Calculated Debye temperature, bulk modulus and density of crystals that contain antimony

Calculated Debye temperature, bulk modulus and density for 20 crystals that contain antimony are given in the table. The calculations used PET-OMat-S as implemented in UPET.

\begin{tabular}{lrrr}
\hline
crystal & elastic Debye temperature (K) & bulk modulus (GPa) & density (g/cm³) \\
\hline
Li6CoSb2 (P-62m) & 255.3 & 32.3 & 3.538 \\
Al6Sb3As2P (P3m1) & 327.6 & 57.2 & 3.727 \\
CdFeCoSb2P6O24 (R3) & 479.9 & 69.2 & 3.775 \\
Al2SbAs (P-4m2) & 321.1 & 57.4 & 3.888 \\
Al2SbAs (Pmc2\_1) & 318.2 & 58.2 & 3.895 \\
AlSb (wurtzite) & 278.5 & 47.0 & 4.084 \\
AlGa2SbP2 (P3m1) & 341.4 & 61.9 & 4.097 \\
In3SbAsP (P3m1) & 216.0 & 45.0 & 5.143 \\
AlIn6Sb5As2 (R3m) & 199.5 & 40.5 & 5.208 \\
SbO (Pm-3m) & 302.8 & 108.0 & 6.747 \\
Ga8AuSb (C222) & 141.5 & 51.5 & 7.006 \\
MnNiSb6 (C2/m) & 283.7 & 62.5 & 7.096 \\
Pd2Sb2PI (P2\_1) & 215.7 & 78.2 & 7.457 \\
BaPd2Sb2 (P4/mmm) & 203.5 & 56.3 & 7.599 \\
FeNiSb (half-Heusler) & 247.7 & 113.1 & 7.767 \\
Cr2BiSb (P-6m2) & 250.0 & 68.4 & 8.295 \\
RuSbAs (Pmn2\_1) & 369.2 & 127.1 & 8.470 \\
InNiPdSb (Pmn2\_1) & 230.0 & 90.1 & 8.938 \\
In2Ni3Pd3Sb2 (Pmm2) & 224.9 & 115.2 & 9.046 \\
Pt7Sb (Fm-3m) & 172.1 & 203.3 & 19.010 \\
\hline
\end{tabular}

Li6CoSb2 shows the lowest density (3.538 g/cm³), and Pt7Sb the highest (19.010 g/cm³). Crystals with a higher density tend to have a higher bulk modulus as well, although the trend is not strict. One departure from the trend: Ga8AuSb has a higher density than CdFeCoSb2P6O24 (7.006 g/cm³ versus 3.775 g/cm³), while its bulk modulus is lower (51.5 GPa versus 69.2 GPa). For the 6 crystals that contain aluminium, the density averages 4.150 g/cm³. The remaining crystals average 7.849 g/cm³.